The following table reports calculated elastic constant C11, mean nearest-neighbour distance, Debye temperature and Young's modulus for 13 crystals that contain antimony, obtained with PBEsol in Quantum ESPRESSO.

| crystal | structure | C11 (GPa) | mean nearest-neighbour distance (Å) | elastic Debye temperature (K) | Young's modulus (GPa) |
|---|---|---|---|---|---|
| NaSbF6 | Fm-3m | 52.71 | 1.958 | 219.64 | 23 |
| LiZnSb | half-Heusler | 78.77 | 2.720 | 288.63 | 74 |
| AlCdSbSe | R3m | 86.33 | 2.545 | 231.70 | 59 |
| Al2InSb2As | I-4m2 | 98.49 | 2.610 | 262.79 | 71 |
| Al2GaSb3 | P3m1 | 98.81 | 2.654 | 273.34 | 76 |
| Al4Sb3As | R3m | 102.88 | 2.585 | 299.91 | 78 |
| Al3GaSb2As2 | P-4m2 | 115.53 | 2.539 | 313.26 | 87 |
| AlBSbN | R3m | 215.73 | 1.842 | 465.78 | 150 |
| ScNiSb | half-Heusler | 218.42 | 2.611 | 410.30 | 181 |
| TiNiSb | half-Heusler | 229.95 | 2.543 | 380.24 | 168 |
| CaSb2O6 | P-31m | 244.08 | 2.051 | 444.23 | 135 |
| TiIrSb | half-Heusler | 252.30 | 2.644 | 315.33 | 178 |
| ZrCoSb | half-Heusler | 297.14 | 2.609 | 405.78 | 217 |

The mean nearest-neighbour distance does not follow the Debye temperature in any clear way across the table. The largest mean nearest-neighbour distance in the table belongs to LiZnSb (2.720 Å) and the smallest mean nearest-neighbour distance to AlBSbN (1.842 Å).

It should be kept in mind that such calculations do not establish whether every one of these crystals can be synthesised, and several exist only on paper.